**The bulk modulus and Poisson's ratio of crystals of space group Pm, as calculated**

Here are 12 crystals of space group Pm with their bulk modulus and Poisson's ratio, calculated with PET-MAD-S 1.6 using UPET 0.3.1. Only the mean atomic mass is not a result of the calculations, since it follows from the formula.

| crystal | bulk modulus (GPa) | mean atomic mass (u) | Poisson's ratio |
|---|---|---|---|
| TiW3Ge8 | 152.4 | 98.37 | 0.2258 |
| Sc6AlIn3N10 | 200.3 | 39.06 | 0.2314 |
| Sb4Te4SeS | 19.5 | 110.85 | 0.2472 |
| Al7GaP8 | 81.4 | 31.65 | 0.2526 |
| Ti2V2Si3Ge | 150.2 | 44.31 | 0.2560 |
| Al5GaSb4As2 | 55.4 | 70.13 | 0.2590 |
| Al5InAs5P | 67.1 | 54.61 | 0.2642 |
| Al2In2As3P | 63.2 | 67.42 | 0.2705 |
| Si8Ge6SnPb5 | 57.1 | 90.76 | 0.2810 |
| Zn3CdSeS3 | 67.0 | 60.46 | 0.3263 |
| WSiC2 | 235.7 | 58.99 | 0.3299 |
| HfSi2Ge2SnN8 | 178.2 | 43.62 | 0.4011 |

HfSi2Ge2SnN8 has the highest Poisson's ratio in the table, at 0.4011, and TiW3Ge8 the lowest, at 0.2258. Between the mean atomic mass and the Poisson's ratio there is no clear connection in these results. On average, the Poisson's ratio is 0.3170 for the 4 crystals that contain silicon and 0.2596 for the others. For Ti2V2Si3Ge and HfSi2Ge2SnN8, a similar mean atomic mass (44.31 u, 43.62 u) goes with a clearly different Poisson's ratio (0.2560, 0.4011).